Calculations with r2SCAN, run in VASP, provide the net spin moments per atom of the 6 crystals that contain iron listed below. The crystal structures used in these calculations had previously been relaxed with PBE. Unlike the other columns, the mean atomic mass is determined by the formula alone and was not calculated.

```
crystal             net moment per atom (μB)  mean atomic mass (u)
FeNiO2 (R-3m)                          1.500                 36.63
InFeCo2 (P4/mmm)                       1.403                 72.13
SrZrFe4 (F-43m)                        1.259                 67.04
Fe3OsB4 (Pm)                           0.749                 50.13
FeSnF4 (Cmmm)                          0.667                 41.76
TaFeGePbO6 (F-43m)                     0.500                 61.26
```

No clear relation between the mean atomic mass and the net spin moment per atom appears in this table. The net spin moment per atom is largest for FeNiO2, with 1.500 μB, and smallest for TaFeGePbO6, with 0.500 μB.